Crystals of space group P-3m1 and their calculated volume per atom, Young's modulus and Poisson's ratio

Here we collect 17 crystals of space group P-3m1 together with their volume per atom, Young's modulus and Poisson's ratio. Every value was calculated with MACE-MPA-0, using MACE.

```
crystal      volume per atom (Å³)  Young's modulus (GPa)  Poisson's ratio
HfTa2C3                     11.53                  561.6            0.235
Ti3CN2                       9.75                  471.3            0.213
TaAlN2                       9.78                  381.3            0.262
Al3Rh2Ru                    13.50                  320.7            0.245
ZrHf3Nb2N6                  11.56                  306.9            0.315
ZrHfVN3                     10.88                  296.8            0.304
Zr4SeC2S                    16.06                  245.8            0.245
Al3Ga4InO12                 10.55                  199.2            0.320
ScAlCu2O4                   11.75                  132.3            0.337
ScGaCu2O4                   12.42                  122.3            0.344
CoAg                        14.74                  118.5            0.339
Ba3Nb2SnO9                  16.24                   99.5            0.310
ScInCu2O4                   13.73                   98.8            0.366
Ni2RuSi6                    14.02                   86.9            0.407
MgScAu6                     18.19                   82.0            0.375
LaMg2Ge2                    25.44                   64.3            0.259
Al8InPb3                    22.25                   16.8            0.437
```

The Poisson's ratio ranges from 0.213 for Ti3CN2 up to 0.437 for Al8InPb3. If we compare two crystals, the one with the higher Young's modulus will in most cases have the lower Poisson's ratio. ScAlCu2O4 and LaMg2Ge2 go against the tendency. Although the Young's modulus of ScAlCu2O4 is higher (132.3 GPa versus 64.3 GPa), its Poisson's ratio is higher than that of LaMg2Ge2 (0.337 versus 0.259).